The data set covers 9 sheets that contain selenium. For each of them the ionisation energy and electron affinity were calculated in GPAW with PBE, and the results are listed in the table. Structural relaxation was done in a separate, earlier step with PBE+D3(BJ), and the values here were computed on the resulting structures.

| crystal | form | ionisation energy (eV) | electron affinity (eV) |
|---|---|---|---|
| Sn3Se4S2 | single layer | 5.833 | 5.01 |
| ZrSe2 | 3 layers | 5.774 | 5.68 |
| ZrHfSnSe6 | single layer | 5.733 | 5.60 |
| HfSn3Se8 | 2 layers | 5.659 | 5.60 |
| Sc2CdSe4 | single layer | 5.422 | 4.12 |
| Bi2Te2Se | 2 layers | 5.053 | 4.57 |
| WSe2 | 2 layers | 4.933 | 3.67 |
| MoSe2 | 5 layers | 4.933 | 4.12 |
| Sb2Se3 | 2 layers | 4.777 | 3.99 |

Among the crystals listed, the highest ionisation energy belongs to Sn3Se4S2 (5.833 eV) and the lowest ionisation energy to Sb2Se3 (4.777 eV). Looking at the ionisation energy and the electron affinity side by side, the two tend to increase together: a higher ionisation energy mostly comes with a larger electron affinity. One departure from this trend is Sn3Se4S2: its ionisation energy of 5.833 eV is higher than that of ZrHfSnSe6 (5.733 eV), yet its electron affinity, 5.01 eV, is smaller than the 5.60 eV of ZrHfSnSe6. Averaged over the 3 crystals that contain tin, the ionisation energy is 5.742 eV. For the remaining crystals the mean is 5.149 eV.